In this section we compare 8 crystals of space group C2/m that contain carbon. With MACE-MPA-0 in MACE, we calculate their density and minimum optical phonon frequency, which the table lists.

| crystal | density (g/cm³) | min. optical phonon at Γ (cm⁻¹) |
|---|---|---|
| HfTa3C4 | 14.0 | 98.98 |
| Hf6CN5 | 13.6 | 88.76 |
| TaMoC2 | 11.4 | -52.78 |
| Ta2Nb5C7 | 9.5 | 94.56 |
| TaNb3C4 | 9.3 | 103.61 |
| Zr6CN5 | 7.1 | 118.27 |
| Ti6CN5 | 5.3 | 178.92 |
| Ti4CN3 | 5.3 | 175.66 |

- Of all the crystals here, Ti6CN5 shows the highest minimum optical phonon frequency, at 178.92 cm⁻¹, while TaMoC2 shows the lowest minimum optical phonon frequency, at -52.78 cm⁻¹.
- The minimum optical phonon frequency and the density mostly move in opposite directions: a higher minimum optical phonon frequency usually comes with a lower density.
- Compared with TaMoC2, HfTa3C4 goes against the trend. It has a higher minimum optical phonon frequency, 98.98 cm⁻¹ instead of -52.78 cm⁻¹, and still its density of 14.0 g/cm³ is higher than the 11.4 g/cm³ of TaMoC2.

We list imaginary phonon frequencies as negative numbers in the table. Whenever one appears, the structure is not stable in the form we give it.